Data brief: density, formation energy, shear modulus and Poisson's ratio of crystals that contain sodium

This brief covers 16 crystals that contain sodium. Their density, formation energy, shear modulus and Poisson's ratio were calculated with PET-MAD-S 1.6+D3(BJ), run in UPET.

```
crystal	structure	density (g/cm³)	formation energy (eV/atom)	shear modulus (GPa)	Poisson's ratio
NaLi2F3	Immm	2.78	-3.117	41	0.242
NaYF4	R-3m	3.82	-4.000	38	0.237
Na2LiF3	Immm	2.86	-3.047	37	0.248
NaSbF4	R-3m	4.39	-2.590	30	0.284
NaBiS2	Cmmm	5.27	-0.974	29	0.249
Na3LiH4	Pm-3m	1.39	-0.298	26	0.114
NaBiF4	R-3m	5.80	-2.743	24	0.294
NaCdF3	cubic perovskite	3.94	-2.505	22	0.354
NaAsF4	R-3m	3.87	-2.324	21	0.362
NaLiSe	P4/nmm	2.87	-1.355	20	0.235
Na4SeS	Pmmn	2.37	-1.324	18	0.236
Na8Se3S	Pm-3m	2.57	-1.310	17	0.237
NaHgSb	P6_3/mmc	6.68	-0.292	14	0.304
NaAgCl2	P4/mmm	3.93	-1.422	13	0.353
NaAgSe	P4/nmm	5.10	-0.666	13	0.357
KNaSe	P4/nmm	2.57	-1.292	11	0.287
```

As a tendency, a higher density goes with a higher Poisson's ratio. For NaBiS2 and NaAsF4 the order is different: NaBiS2 has the higher density (5.27 g/cm³ versus 3.87 g/cm³), while its Poisson's ratio (0.249) is lower than that of NaAsF4 (0.362).